Each row is one of 9 films that contain copper, with its density of states near the Fermi level and work function as calculated with PBE in VASP. One thing to keep in mind is that the structures were relaxed beforehand with a different method, PBEsol.

| crystal | crystal structure | film | DOS within 0.2 eV of the Fermi level (states/eV per atom) | work function (eV) |
|---|---|---|---|---|
| ScCu2PS2(100) | I4/mmm | 7.3 Å | 0.7 | 5.79 |
| CuSe2(010) | Pnnm | 12.2 Å | 0.5 | 5.04 |
| CoCu(001) | P2/m | 12.1 Å | 0.9 | 4.90 |
| Al2CuRh(110) | P4/mmm | 4.2 Å | 0.6 | 4.72 |
| CoCuTe4(001) | P2_1/c | 6.3 Å | 0.6 | 4.58 |
| CuAg2Sn(100) | Pmn2_1 | 9.2 Å | 0.2 | 4.45 |
| AlCu(11-20) | WC type | 11.0 Å | 0.3 | 4.00 |
| ScInCu2(110) | Heusler | 8.9 Å | 0.6 | 3.96 |
| LaCu2(11-20) | P6/mmm | 10.7 Å | 0.8 | 3.36 |

If we look down the work function column, ScCu2PS2(100) has the largest work function, 5.79 eV, while LaCu2(11-20) has the smallest work function, 3.36 eV. There is no obvious connection in this table between the density of states near the Fermi level of a crystal and its work function.